For 7 crystals of space group C2/m that contain tellurium, the band gap and lattice parameter c were calculated with PBEsol using CP2K, and the results are given below.

| crystal | band gap (eV) | c (Å) |
|---|---|---|
| Sn3Te2Se | 0.000 | 7.66 |
| K2BiSbTe4 | 0.821 | 7.81 |
| Pb3Te2Se | 0.376 | 7.85 |
| KHgTe | 0.365 | 7.56 |
| Pb6Te3Se2S | 0.468 | 7.72 |
| TiSn3Te4S4 | 0.000 | 7.17 |
| Ge3Te2Se | 0.185 | 7.16 |

Across the table, the lattice parameter c tends to be larger in crystals whose band gap is larger. Ge3Te2Se departs from this pattern relative to Sn3Te2Se. Its band gap is larger, 0.185 eV against 0.000 eV, while its lattice parameter c is smaller, 7.16 Å against 7.66 Å. In Ge3Te2Se 0.185 eV, Sn3Te2Se 0.000 eV, Pb3Te2Se 0.376 eV, only one element changes, down its group, and the band gap rises at some steps and falls at others.